# A computational survey of energy above the bulk, electron affinity, maximum atomic spin moment and band gap in sheets that contain chromium

We report the energy above the bulk, electron affinity, maximum atomic spin moment and band gap of 7 sheets that contain chromium, calculated at the rVV10 level with the unnamed plane-wave code.

```
crystal             form  energy above the bulk (J/m²)  electron affinity (eV)  max. spin moment of an atom (μB)  band gap (eV)
CrCl3           2 layers                           0.3                    5.03                               2.6          1.790
CrClO           2 layers                           0.3                    5.09                               2.4          0.784
Cr2SiGeTe6  single layer                           0.4                    4.69                               3.0          0.406
CrH2O2          2 layers                           0.9                    2.62                               3.0          0.170
CrSBr       single layer                           0.3                    5.42                               2.7          0.605
Cr2SiGeSe6  single layer                           0.4                    4.88                               2.8          0.882
CrSiTe3         2 layers                           0.4                    4.61                               3.0          0.549
```

Of the crystals considered, CrSBr has the largest electron affinity, at 5.42 eV, whereas CrH2O2 has the smallest, at 2.62 eV. The energy above the bulk and the electron affinity broadly move in opposite directions: where the former is higher, the latter is usually smaller.